Here are 6 zinc-doped crystals that contain phosphorus. The columns show change in volume per atom, substitution energy, distance to the site's neighbours and maximum gap near the Fermi level. These are calculated values. The method is PBEsol, and the program is VASP.

```
crystal     crystal structure                                                                 defect  change in volume (%)  substitution energy (eV)  mean distance to neighbours (Å)  max. gap near the Fermi level (eV)
Ga2InP3                  P3m1                                             Zn-doped, cell of 24 atoms                 −0.50                      0.83                            2.363                               1.050
AlGa2P3                  P3m1                                             Zn-doped, cell of 24 atoms                 −0.35                      1.00                            2.339                               1.342
Al2AsP                     Cm  Zn-doped, −3.6% biaxial strain in the (11-20) plane, cell of 36 atoms                  0.12                      1.26                            2.360                               0.644
Al3Ga2AsP4                R3m                                             Zn-doped, cell of 30 atoms                 −0.40                      1.34                            2.352                               1.282
BP                zinc blende                                             Zn-doped, cell of 54 atoms                  2.11                      2.95                            2.172                               0.764
AlPO4                  C222_1                                             Zn-doped, cell of 24 atoms                  0.78                      6.46                            1.903                               5.227
```

Among these crystals, Zn-doped BP has the largest change in volume per atom. Zn-doped Ga2InP3 has the smallest one. Compare the distance to the site's neighbours with the change in volume per atom. Crystals with a larger distance to the site's neighbours mostly have a smaller change in volume per atom. This is a tendency, not a rule.

Zn-doped Al2AsP and Zn-doped AlGa2P3 break this trend. Zn-doped Al2AsP has the larger distance to the site's neighbours of the two, 2.360 Å against 2.339 Å. Yet its change in volume per atom is larger: 0.12 % against −0.35 %. Group the crystals by whether they contain gallium. The 3 that do average −0.42 % in change in volume per atom. The others average 1.00 %.